Computed minimum direct gap and effective electron mass for crystals that contain indium

The entries in the table are the minimum direct gap and effective electron mass of 15 crystals that contain indium, computed with PBE in VASP 6.6.1. Unlike the other columns, the mean atomic mass needs no calculation. It is fixed by the formula alone.

```json
[
  {"crystal": "AlIn7P8", "structure": "P-42m", "mean atomic mass (u)": 67, "minimum direct gap (eV)": 0.73, "electron mass (mₑ)": 0.1},
  {"crystal": "Ga3In2N5", "structure": "C2", "mean atomic mass (u)": 51, "minimum direct gap (eV)": 0.52, "electron mass (mₑ)": 0.1},
  {"crystal": "In2BN3", "structure": "P6_3mc", "mean atomic mass (u)": 47, "minimum direct gap (eV)": 0.30, "electron mass (mₑ)": 0.1},
  {"crystal": "Sc3GaIn2N6", "structure": "C2/m", "mean atomic mass (u)": 43, "minimum direct gap (eV)": 0.40, "electron mass (mₑ)": 0.1},
  {"crystal": "Al4In3As3P4", "structure": "R3m", "mean atomic mass (u)": 57, "minimum direct gap (eV)": 0.77, "electron mass (mₑ)": 0.1},
  {"crystal": "In2HgS4", "structure": "P-42m", "mean atomic mass (u)": 80, "minimum direct gap (eV)": 1.06, "electron mass (mₑ)": 0.2},
  {"crystal": "Zn2GaInO5", "structure": "P6_3/mmc", "mean atomic mass (u)": 44, "minimum direct gap (eV)": 1.16, "electron mass (mₑ)": 0.2},
  {"crystal": "Al7InP4N4", "structure": "Cm", "mean atomic mass (u)": 30, "minimum direct gap (eV)": 0.38, "electron mass (mₑ)": 0.2},
  {"crystal": "Sc2Ga2InN5", "structure": "R-3m", "mean atomic mass (u)": 41, "minimum direct gap (eV)": 1.42, "electron mass (mₑ)": 0.3},
  {"crystal": "Al3In2P5", "structure": "R3m", "mean atomic mass (u)": 47, "minimum direct gap (eV)": 1.62, "electron mass (mₑ)": 0.4},
  {"crystal": "Sc2GaInSe6", "structure": "R3", "mean atomic mass (u)": 75, "minimum direct gap (eV)": 0.45, "electron mass (mₑ)": 0.4},
  {"crystal": "GaInCu2O4", "structure": "P-6m2", "mean atomic mass (u)": 47, "minimum direct gap (eV)": 0.78, "electron mass (mₑ)": 0.5},
  {"crystal": "Cs2KInF6", "structure": "Fm-3m", "mean atomic mass (u)": 53, "minimum direct gap (eV)": 5.47, "electron mass (mₑ)": 0.6},
  {"crystal": "CsInPb2F6", "structure": "R3", "mean atomic mass (u)": 78, "minimum direct gap (eV)": 3.60, "electron mass (mₑ)": 0.9},
  {"crystal": "InTl2AgCl6", "structure": "P-3m1", "mean atomic mass (u)": 84, "minimum direct gap (eV)": 2.79, "electron mass (mₑ)": 1.0}
]
```

As a rule, though not always, a crystal with a larger minimum direct gap also has a larger effective electron mass. AlIn7P8 and Al7InP4N4 show that the rule can fail. The minimum direct gap is larger for AlIn7P8 (0.73 eV) than for Al7InP4N4 (0.38 eV), whereas the effective electron mass is smaller for AlIn7P8 (0.1 mₑ) than for Al7InP4N4 (0.2 mₑ). One more exception involves In2HgS4 and Sc2GaInSe6. If we compare the two, the minimum direct gap of In2HgS4 is larger, 1.06 eV against 0.45 eV. Its effective electron mass, however, is smaller: 0.2 mₑ for In2HgS4 and 0.4 mₑ for Sc2GaInSe6. Al4In3As3P4 and GaInCu2O4 have nearly the same minimum direct gap (0.77 eV and 0.78 eV), but clearly different values of effective electron mass, 0.1 mₑ and 0.5 mₑ.